For each of 8 phosphorus interstitials, the table gives the maximum atomic spin moment and gap between filled and empty levels as calculated with PBEsol in Quantum ESPRESSO 7.5.

| crystal | crystal structure | defect | max. spin moment of an atom (μB) | gap between filled and empty levels (eV) |
|---|---|---|---|---|
| Ga2AsP | P-4m2 | P interstitial, cell of 33 atoms | 0.107 | 0.000 |
| AlGa2P2N | Imm2 | P interstitial, cell of 31 atoms | 0.111 | 0.000 |
| GaAlP2 | P-4m2 | P interstitial, cell of 33 atoms | 0.114 | 0.000 |
| AgPS3 | C2/m | P interstitial, cell of 31 atoms | 0.134 | 0.119 |
| Al2BP3 | I-4m2 | P interstitial, cell of 31 atoms | 0.155 | 0.000 |
| GaPO4 | I-4 | P interstitial, cell of 31 atoms | 0.171 | 0.817 |
| AlIn3P4 | P-43m | P interstitial, cell of 33 atoms | 0.188 | 0.036 |
| LiCoPO4 | I-4 | P interstitial, cell of 36 atoms | 2.360 | 0.288 |

A larger maximum atomic spin moment mostly goes with a larger gap between filled and empty levels in these crystals. The trend does not hold for the P interstitial in Al2BP3 relative to the P interstitial in AgPS3: maximum atomic spin moment 0.155 μB against 0.134 μB, gap between filled and empty levels 0.000 eV against 0.119 eV. The crystal with the larger maximum atomic spin moment thus has the smaller gap between filled and empty levels.